The calculations used r2SCAN as implemented in the unnamed plane-wave code. They were carried out for 10 crystals of two elements. The table gives the resulting longitudinal speeds of sound. Unlike the other columns, the mean atomic mass is fixed by the formula.

| crystal | structure | mean atomic mass (u) | longitudinal speed of sound (km/s) |
|---|---|---|---|
| Nb3W5 | R32 | 150 | 4.91 |
| InPd3 | Cu3Au type | 109 | 4.38 |
| ReO3 | ReO3 type | 59 | 7.82 |
| NbMo | P4/nmm | 94 | 5.91 |
| V7Co | I4/mmm | 52 | 6.53 |
| Fe3As | Cu3Au type | 61 | 5.59 |
| ZrZn2 | cubic Laves | 74 | 5.08 |
| IrAs3 | Im-3 | 104 | 5.52 |
| Co2P | antifluorite | 50 | 7.39 |
| Ba3P | P6_3/mcm | 111 | 2.27 |

Where the mean atomic mass is higher, the longitudinal speed of sound is mostly lower. An exception appears with Nb3W5 and InPd3. With 150 u, Nb3W5 has the higher mean atomic mass, while InPd3 has 109 u. The longitudinal speed of sound of Nb3W5, 4.91 km/s, is higher than the 4.38 km/s of InPd3. ReO3 has the highest longitudinal speed of sound of the table, 7.82 km/s. Ba3P has the lowest, 2.27 km/s.